Listed here are 15 crystals of space group P1 together with their effective hole mass and mean nearest-neighbour distance, as calculated in VASP at the r2SCAN level.

| crystal | hole mass (mₑ) | mean nearest-neighbour distance (Å) |
|---|---|---|
| ZrGe2S2O4 | 1.7 | 1.8685 |
| Al4In2WO12 | 1.6 | 1.8601 |
| Mg3ZnSi2Ge2N8 | 1.5 | 1.8472 |
| Zn2Ag4Si2S5O3 | 1.3 | 2.0179 |
| Ta2SbAsO8 | 1.2 | 1.8966 |
| Si3SnSe7S | 1.2 | 2.2694 |
| MgAg2HgAs2S6 | 1.1 | 2.3484 |
| Si5Ge7P16 | 0.7 | 2.2632 |
| CdHg5Te6 | 0.6 | 2.7235 |
| In2CdSeS3 | 0.5 | 2.5060 |
| Zn3CdHg2S6 | 0.4 | 2.3878 |
| MgZnCd2Se4 | 0.3 | 2.5336 |
| Zn12Te10SeS | 0.3 | 2.5441 |
| Ga6In2SbAsP6 | 0.2 | 2.3998 |
| Cd2GeSnAsP3 | 0.1 | 2.4324 |

- There is a broad tendency for the mean nearest-neighbour distance to fall as the effective hole mass rises, with some exceptions.
- CdHg5Te6 does not follow this pattern: its effective hole mass is larger than that of Ga6In2SbAsP6 (0.6 mₑ against 0.2 mₑ), yet its mean nearest-neighbour distance is larger (2.7235 Å against 2.3998 Å).
- Zn12Te10SeS and Cd2GeSnAsP3 also run against the trend: Zn12Te10SeS has the larger effective hole mass (0.3 mₑ against 0.1 mₑ), yet its mean nearest-neighbour distance of 2.5441 Å is larger than that of Cd2GeSnAsP3 (2.4324 Å).
- The mean nearest-neighbour distance ranges from 1.8472 Å for Mg3ZnSi2Ge2N8 to 2.7235 Å for CdHg5Te6.